Computed maximum atomic spin moment, volume per atom and formation energy of selected crystals that contain lanthanum

We calculated the maximum atomic spin moment, volume per atom and formation energy of 10 crystals that contain lanthanum with PBE, using VASP. The table shows the results. The mean atomic mass was not calculated with the method above. It follows from the chemical formula.

```
crystal,max. spin moment of an atom (μB),mean atomic mass (u),volume per atom (Å³),formation energy (eV/atom)
La3Al2RuO9 (P4/mmm),0.58,48,11.6,-2.86
LaTaVO6 (P312),0.98,52,13.6,-2.93
LaCrBC (P4_1),2.10,53,15.5,-0.02
La5Al15Fe4Au (I4mm),1.94,61,20.1,-0.36
LaGa3Fe10C (Fmm2),2.55,61,13.4,-0.17
LaGa4Fe9C (I4/mcm),2.23,62,13.5,-0.23
LaFe2As2 (P3_221),1.73,80,18.6,-0.58
La3Fe7Pt2 (R-3m),2.38,100,17.3,-0.15
La2Mn2In (P4/mbm),3.19,101,24.8,0.01
La2VOs2B2 (C2/c),0.00,104,16.9,-0.24
```

As a tendency, the formation energy increases with the maximum atomic spin moment, so crystals with a larger maximum atomic spin moment mostly show a higher formation energy. Compared with La2VOs2B2, LaTaVO6 has a larger maximum atomic spin moment (0.98 μB against 0.00 μB) but a lower formation energy (-2.93 eV/atom against -0.24 eV/atom), which runs against the trend. La2Mn2In has the highest formation energy in the table, 0.01 eV/atom, and LaTaVO6 has the lowest, -2.93 eV/atom.